PBE calculations in CP2K 2026.2 gave the density of states near the Fermi level and formation energy listed here for 10 crystals of space group Pmmm. Unlike the other columns, the mean atomic mass followed directly from the formula.

```
crystal     mean atomic mass (u)  DOS within 0.2 eV of the Fermi level (states/eV per atom)  formation energy (eV/atom)
Ti3NbSi4                    43.6                                                       0.61                     -0.4908
Hf2TiNbSi4                  76.3                                                       0.56                     -0.4409
Ti3TaSi4                    54.6                                                       0.61                     -0.4605
Cu5Pt                       85.5                                                       0.33                     -0.0613
VAlB4                       20.2                                                       0.32                     -0.3602
HfTaGa4                    106.4                                                       0.41                     -0.1524
Ti2NbRu4Mo                  86.1                                                       0.89                     -0.3647
Ti3VSi4                     38.4                                                       0.66                     -0.4509
HfNbSiGe                    93.0                                                       0.52                     -0.3456
HfTaMo2Si4                  83.0                                                       0.57                     -0.2171
```

Where the formation energy was higher, the density of states near the Fermi level was mostly lower. The comparison of Ti2NbRu4Mo with Ti3NbSi4 ran the other way. With -0.3647 eV/atom against -0.4908 eV/atom, Ti2NbRu4Mo had the higher formation energy, yet its density of states near the Fermi level of 0.89 states/eV per atom was higher than the 0.61 states/eV per atom of Ti3NbSi4.